## Crystals of space group P-3m1: c-axis product of resistivity and mean free path and density

This table gives calculated values of the c-axis product of resistivity and mean free path and density for 8 crystals of space group P-3m1. All calculations were carried out with PBEsol in VASP.

| crystal | c-axis product of resistivity and mean free path (×10⁻¹⁶ Ω m²) | density (g/cm³) |
|---|---|---|
| LiCd2Ag3 | 9.164 | 8.861 |
| Al2CuRu3 | 9.117 | 8.989 |
| LiTiTe2 | 64.715 | 5.770 |
| Pt3Si2 | 12.349 | 13.524 |
| HfTi2N3 | 8.448 | 8.733 |
| Ti2Mo | 5.012 | 6.755 |
| CoPd | 11.392 | 10.819 |
| AlCo2Si2 | 20.865 | 5.543 |

The density and the c-axis product of resistivity and mean free path do not appear to be related in any clear way for these crystals. The highest density here is that of Pt3Si2, 13.524 g/cm³, and the lowest is found for AlCo2Si2, 5.543 g/cm³. Of the crystals in the table, 3 contain titanium. Their mean density is 7.086 g/cm³, whereas that of the rest is 9.547 g/cm³.